We compute the density, maximum zone-centre phonon frequency without LO shift and Young's modulus of 9 crystals of space group R-3m with PET-OMAD-S, using UPET 0.3.1, and collect the results in the table.

```
crystal  density (g/cm³)  max. phonon at Γ, no LO shift (cm⁻¹)  Young's modulus (GPa)
GaInN2              8.02                                531.75                  232.1
GaAlSb2             6.10                                207.96                   51.5
RbScSe2             4.49                                269.80                   62.6
NaRhO2              6.10                                510.74                  171.4
Ni3O2               6.37                                686.55                   57.2
VMoC2               7.50                                703.58                  389.9
MgHfP2              6.00                                329.81                  122.5
Li3In2              4.52                                356.73                   52.8
Ge4SeS3             4.93                                249.16                   93.2
```

Of all entries, GaInN2 has the highest density, at 8.02 g/cm³, and RbScSe2 has the lowest, at 4.49 g/cm³. Crystals with a higher maximum zone-centre phonon frequency without LO shift mostly have a higher density as well. An exception is Li3In2, whose maximum zone-centre phonon frequency without LO shift of 356.73 cm⁻¹ is higher than that of GaAlSb2 (207.96 cm⁻¹), while its density, 4.52 g/cm³, is lower than that of GaAlSb2, 6.10 g/cm³.